**Crystals that contain mercury: densities of states near the Fermi level**

For 10 crystals that contain mercury, densities of states near the Fermi level were calculated with PBE+D3(BJ), using GPAW. The table gives the results. Geometries were taken from PBE relaxations done before these calculations. Mean atomic mass is a property of the formula, not a result of these runs.

```
crystal      structure  mean atomic mass (u)  DOS within 0.2 eV of the Fermi level (states/eV per atom)
Hg2Bi      cubic Laves                 203.4                                                        0.5
Ag3Hg3Sn2         Pmm2                 145.3                                                        0.4
CsHg4As3        P4/mmm                 145.0                                                        0.3
RbHg4As3        P4/mmm                 139.1                                                        0.4
Hg2AsBr           P3m1                 139.0                                                        0.1
Hg2B            rutile                 137.3                                                        0.3
KHg4As3         P4/mmm                 133.3                                                        0.4
NaHg4As3        P4/mmm                 131.3                                                        0.3
Hg2AsCl           P3m1                 127.9                                                        0.2
HgBiO2        P6_3/mmc                 110.4                                                        0.6
```

- 0.6 states/eV per atom for HgBiO2 is the highest density of states near the Fermi level listed. The lowest is 0.1 states/eV per atom, for Hg2AsBr.
- In this table, density of states near the Fermi level and mean atomic mass show no clear relation.
- Split the table into the 6 crystals that contain arsenic and the rest. The mean density of states near the Fermi level is 0.3 states/eV per atom in the first group and 0.5 states/eV per atom in the second.